**A table of change in volume per atom and density of states near the Fermi level for point defects in crystals that contain hafnium**

Take 9 point defects in crystals that contain hafnium. Their change in volume per atom and density of states near the Fermi level were worked out with PBEsol in VASP, and that is what the table shows.

| crystal | crystal structure | defect | change in volume (%) | DOS within 0.4 eV of the Fermi level (states/eV per atom) |
|---|---|---|---|---|
| Hf4CN2 | I-4m2 | B-doped, cell of 35 atoms | 1.138 | 0.5 |
| HfTiB4 | P6/mmm | Nb-doped, cell of 24 atoms | 0.968 | 0.2 |
| ZrHf3N4 | P4/mmm | C-doped, cell of 32 atoms | 0.520 | 0.3 |
| HfTi3Si8 | Amm2 | Al-doped, cell of 36 atoms | 0.329 | 0.3 |
| Hf2Nb2CN3 | Pm | 8.33% O, −0.75% biaxial strain in the (001) plane | 0.170 | 0.3 |
| Hf | Cmcm | 6.25% Zr, +0.75% biaxial strain in the (10-10) plane | 0.020 | 0.9 |
| HfNbCN | P-6m2 | O-doped, cell of 32 atoms | -0.327 | 0.3 |
| CaHfAs2 | R-3m | W-doped, −0.5% biaxial strain in the (0001) plane, cell of 28 atoms | -0.564 | 0.3 |
| Hf3W3C5 | Cm | 11.1% Ta | -0.676 | 0.4 |

B-doped Hf4CN2 comes out with the largest change in volume per atom in the table, 1.138 %, while Hf3W3C5 with 11.1% Ta has the smallest, -0.676 %. Sorting by density of states near the Fermi level leaves the changes in volume per atom scattered, so for this set there is no clear link between them.